Calculations with AM05 in VASP were carried out for 7 crystals that contain oxygen, and the resulting minimum direct gaps are tabulated below. The calculations were performed on structures previously relaxed with r2SCAN. No calculation is needed for the mean atomic mass, which is determined by the formula of each crystal.

| crystal | structure | mean atomic mass (u) | minimum direct gap (eV) |
|---|---|---|---|
| Ba2NbBiO6 | Amm2 | 67 | 0.888 |
| ZrO2 | Pca2_1 | 41 | 3.950 |
| CdRh2O4 | spinel | 55 | 0.747 |
| W2MoO9 | Cmmm | 51 | 0.943 |
| TiO2 | C2/m | 27 | 2.920 |
| Ti2AlCuO6 | R3 | 28 | 1.058 |
| ZrO2 | I4_1/amd | 41 | 4.090 |

Of the crystals listed, ZrO2 (I4_1/amd) has the largest minimum direct gap (4.090 eV), while CdRh2O4 has the smallest minimum direct gap (0.747 eV). A tendency can be seen in the table: where the minimum direct gap is larger, the mean atomic mass is usually lower. The trend does not hold for ZrO2 (I4_1/amd) and TiO2: although ZrO2 (I4_1/amd) has the larger minimum direct gap of the two (4.090 eV against 2.920 eV), its mean atomic mass of 41 u is higher than the 27 u of TiO2.